Table of crystals of space group P2_1/m that contain selenium with formation energy, density and band gap

The following table holds formation energy, density and band gap of 15 crystals of space group P2_1/m that contain selenium, as computed with rev-vdW-DF2 in VASP. The mean atomic mass is not a calculated result. It follows directly from the formula.

| crystal | formation energy (eV/atom) | mean atomic mass (u) | density (g/cm³) | band gap (eV) |
|---|---|---|---|---|
| Ti2Te3Se | -0.814 | 93 | 6.0 | 0.0 |
| Re2Te3Se | -0.027 | 139 | 9.5 | 0.0 |
| ZrTiTeSe3 | -1.107 | 84 | 5.7 | 0.0 |
| W2Te3Se | -0.182 | 138 | 9.2 | 0.0 |
| NbPtSe4 | -0.573 | 101 | 7.7 | 0.0 |
| ReWSe4 | -0.364 | 114 | 9.0 | 0.0 |
| TiTeSe | -0.933 | 85 | 5.8 | 0.0 |
| HfTeSe | -1.073 | 128 | 7.6 | 0.0 |
| MoSe2 | -0.575 | 85 | 6.7 | 0.0 |
| PtSeS | -0.419 | 102 | 8.7 | 0.0 |
| Ge3SnSe4 | -0.292 | 82 | 5.5 | 0.5 |
| Sn2SeS | -0.533 | 87 | 5.6 | 0.6 |
| Mo2SeS3 | -0.947 | 61 | 5.5 | 0.8 |
| WMoSe3S | -0.710 | 91 | 7.6 | 0.8 |
| W2Se3S | -0.652 | 106 | 8.8 | 0.9 |

Averaged over the 4 crystals that contain tungsten, the density is 8.7 g/cm³, against 6.8 g/cm³ for the rest. We see a general tendency for a higher mean atomic mass to go with a higher density. Not every pair follows the pattern. For HfTeSe and PtSeS, the mean atomic masses are 128 u and 102 u, so HfTeSe has the higher mean atomic mass, yet the densities are 7.6 g/cm³ and 8.7 g/cm³, and the density of HfTeSe is the lower one. The comparison of HfTeSe and PtSeS follows from the volumes. The atoms of HfTeSe occupy 27.90 Å³ each, those of PtSeS only 19.47 Å³. With density given by mean atomic mass over volume per atom, HfTeSe ends up less dense even though its atoms are heavier.